## Crystals with the Heusler structure: maximum atomic spin moment and Fermi velocity

For 10 crystals with the Heusler structure I calculated the maximum atomic spin moment and Fermi velocity with LDA, running the calculations in FLEUR MaX-R8.1. The table lists the results. The geometries were relaxed with PBEsol in a separate step before I ran these calculations. The mean atomic mass follows from the chemical formula alone, so it is not a computed result.

| crystal | max. spin moment of an atom (μB) | mean atomic mass (u) | mean Fermi velocity (×10⁵ m/s) |
|---|---|---|---|
| MnAg2Si | 3.560 | 75 | 6.0 |
| VMn2Si | 0.000 | 47 | 2.5 |
| FeRu2Sn | 2.975 | 94 | 3.0 |
| MnNi2Sn | 3.295 | 73 | 4.1 |
| Co2RuSi | 1.162 | 62 | 1.8 |
| Fe2RuPb | 2.084 | 105 | 2.4 |
| MnAg2Sn | 3.721 | 97 | 6.4 |
| MnGaCo2 | 2.545 | 61 | 1.8 |
| MnCo2Pb | 3.117 | 95 | 5.0 |
| CrAlRu2 | 0.975 | 70 | 2.0 |

I find the largest maximum atomic spin moment for MnAg2Sn (3.721 μB) and the smallest maximum atomic spin moment for VMn2Si (0.000 μB). As a rule, the Fermi velocity is higher where the maximum atomic spin moment is larger, though not in every case. MnGaCo2 has a larger maximum atomic spin moment than VMn2Si (2.545 μB against 0.000 μB), yet its Fermi velocity is lower (1.8 ×10⁵ m/s against 2.5 ×10⁵ m/s). I split the table into the 3 crystals that contain tin and the others. The mean maximum atomic spin moment is 3.330 μB for the first group and 1.920 μB for the second.